### A survey of elastic constant C44, formation energy, elastic constant C12 and mean nearest-neighbour distance in crystals that contain nitrogen

The table below lists the calculated elastic constant C44, formation energy, elastic constant C12 and mean nearest-neighbour distance of 11 crystals that contain nitrogen. All values were obtained with SevenNet-0 in SevenNet 0.13.0.

| crystal | C44 (GPa) | formation energy (eV/atom) | C12 (GPa) | mean nearest-neighbour distance (Å) |
|---|---|---|---|---|
| ZrHfTiN3 (P3m1) | 146.3 | −1.750 | 195 | 2.2137 |
| ZrTiMoN3 (I4mm) | 31.3 | −1.171 | 278 | 2.1293 |
| ZrTiCrN3 (I4mm) | 63.1 | −1.247 | 288 | 2.0924 |
| Nb4CN2 (I4/mmm) | 58.0 | −0.792 | 109 | 2.1885 |
| Zr2HfTi3N6 (P3m1) | 153.8 | −1.731 | 191 | 2.1937 |
| Sc2GaN3 (P-3m1) | 88.3 | −1.323 | 157 | 2.2041 |
| Sr6SeCN2 (P4/mmm) | 20.3 | −0.351 | 21 | 2.7317 |
| Sn3N4 (P6_3/m) | 19.6 | 0.239 | 91 | 2.0587 |
| ScAlN2 (R-3m) | 114.8 | −1.537 | 225 | 2.1316 |
| ZrTiInN (P-6m2) | 44.4 | −1.103 | 113 | 2.3902 |
| Ta2WCN2 (P3m1) | 80.8 | −0.476 | 160 | 2.2143 |

The highest elastic constant C12 in the table belongs to ZrTiCrN3 (288 GPa), the lowest to Sr6SeCN2 (21 GPa). The table points to an inverse tendency: the elastic constant C12 mostly declines as the formation energy grows. One departure from the rule concerns ZrTiMoN3 and Zr2HfTi3N6. Although ZrTiMoN3 has the higher formation energy (−1.171 eV/atom, compared with −1.731 eV/atom), its elastic constant C12 of 278 GPa is higher than the 191 GPa of Zr2HfTi3N6. Those 3 crystals that contain carbon average 97 GPa in elastic constant C12, while the remaining ones average 192 GPa.